Here are distance to the site's neighbours and maximum gap near the Fermi level of 8 point defects in crystals that contain silicon. Every number comes from a PBEsol calculation in the unnamed code.

```
crystal,crystal structure,defect,mean distance to neighbours (Å),max. gap near the Fermi level (eV)
HfSiO4,I4_1/amd,"Zn-doped, cell of 48 atoms",1.83,5.066
Y2Si2O7,P2_1/m,"Ge-doped, cell of 44 atoms",1.75,4.786
Mg2SiO4,P-3m1,12.5% In,2.04,4.153
SiO2,Ibam,4.17% Se,2.22,4.005
Si3N4,Fd-3m,12.5% C,1.90,1.888
SnSiO4,C222_1,"Sb-doped, cell of 24 atoms",1.99,1.478
SiC,wurtzite,4.17% Au,2.12,1.375
SiGe3,P-4m2,"P-doped, cell of 32 atoms",2.42,0.251
```

Maximum gap near the Fermi level and distance to the site's neighbours run against each other here: a larger maximum gap near the Fermi level mostly comes with a smaller distance to the site's neighbours. The tendency breaks for Mg2SiO4 with 12.5% In and Si3N4 with 12.5% C. Although the maximum gap near the Fermi level of Mg2SiO4 with 12.5% In (4.153 eV) is larger than that of Si3N4 with 12.5% C (1.888 eV), the distance to the site's neighbours of Mg2SiO4 with 12.5% In (2.04 Å) is larger than that of Si3N4 with 12.5% C (1.90 Å).

A further exception is SiO2 with 4.17% Se against Sb-doped SnSiO4. SiO2 with 4.17% Se has 4.005 eV for maximum gap near the Fermi level and Sb-doped SnSiO4 has 1.478 eV, so SiO2 with 4.17% Se has the larger maximum gap near the Fermi level, while the distance to the site's neighbours of SiO2 with 4.17% Se (2.22 Å) is larger than that of Sb-doped SnSiO4 (1.99 Å). The largest distance to the site's neighbours in the table belongs to P-doped SiGe3 (2.42 Å), the smallest to Ge-doped Y2Si2O7 (1.75 Å).